The maximum atomic spin moment and maximum gap near the Fermi level listed here for 10 point defects in crystals that contain nitrogen are calculated values (r2SCAN+D3(BJ), VASP 6.6.1). Geometries come from an earlier relaxation with PBEsol.

| crystal | crystal structure | defect | max. spin moment of an atom (μB) | max. gap near the Fermi level (eV) |
|---|---|---|---|---|
| Si3Ge3N8 | Pm | Si vacancy (site 1 of 3), cell of 27 atoms | 0.75 | 1.942 |
| Si2GeN4 | Pm | Ge vacancy (site 2 of 2), cell of 27 atoms | 0.75 | 2.631 |
| Ge2SiN4 | Pm | Ge vacancy (site 4 of 4), cell of 27 atoms | 0.73 | 1.923 |
| LiH2N | I-4 | H vacancy (site 1 of 2), cell of 31 atoms | 0.59 | 1.894 |
| Na3NO3 | I4cm | 8.33% F | 0.56 | 0.826 |
| AlN | wurtzite | Al vacancy, cell of 35 atoms | 0.46 | 3.312 |
| Mg3H3N | Pm-3m | Mg vacancy, cell of 55 atoms | 0.39 | 3.194 |
| Si3N4 | P31c | C-doped, cell of 28 atoms | 0.39 | 3.189 |
| Si5GeN8 | R-3m | C-doped, cell of 28 atoms | 0.34 | 1.491 |
| MgGeN2 | P3m1 | Ge-on-Mg antisite, cell of 36 atoms | 0.00 | 0.637 |

The Al vacancy in AlN has the largest maximum gap near the Fermi level in the table (3.312 eV), and the Ge-on-Mg antisite in MgGeN2 has the smallest maximum gap near the Fermi level (0.637 eV). No pattern connecting maximum gap near the Fermi level and maximum atomic spin moment emerges from this table.